### Calculated volume per atom and density of crystals that contain tantalum

The 8 crystals that contain tantalum in the table below were treated with PBEsol in GPAW 26.7.0, and their calculated volume per atom and density are listed. The mean atomic mass is not a calculated quantity but follows directly from the chemical formula.

| crystal | volume per atom (Å³) | mean atomic mass (u) | density (g/cm³) |
|---|---|---|---|
| Mg2ScTaS6 (Fm-3m) | 22.18 | 46.69 | 3.496 |
| Ba2ZrTaO6 (P4/mmm) | 14.09 | 64.28 | 7.578 |
| Zr2TaSiC2 (P3m1) | 13.98 | 69.25 | 8.228 |
| TaNbGa6 (C2/m) | 15.55 | 86.52 | 9.242 |
| Ta2NbSi3Ge3 (C2) | 15.10 | 84.11 | 9.249 |
| ZrTaNb4N6 (P3m1) | 10.65 | 60.65 | 9.459 |
| ZrTaZnPt (P4mm) | 16.98 | 133.16 | 13.026 |
| TaW (P4/mmm) | 16.93 | 182.39 | 17.889 |

TaW shows the highest density (17.889 g/cm³) and Mg2ScTaS6 the lowest (3.496 g/cm³). Crystals with a higher density generally have a higher mean atomic mass as well.

ZrTaNb4N6 and Zr2TaSiC2 depart from this pattern: with 9.459 g/cm³ against 8.228 g/cm³, ZrTaNb4N6 has the higher density, yet its mean atomic mass of 60.65 u is lower than the 69.25 u found for Zr2TaSiC2. Since density is the mean atomic mass divided by the volume per atom, the larger volume per atom of Zr2TaSiC2 (13.98 Å³, compared with 10.65 Å³ for ZrTaNb4N6) accounts for its lower density, even though its atoms are heavier.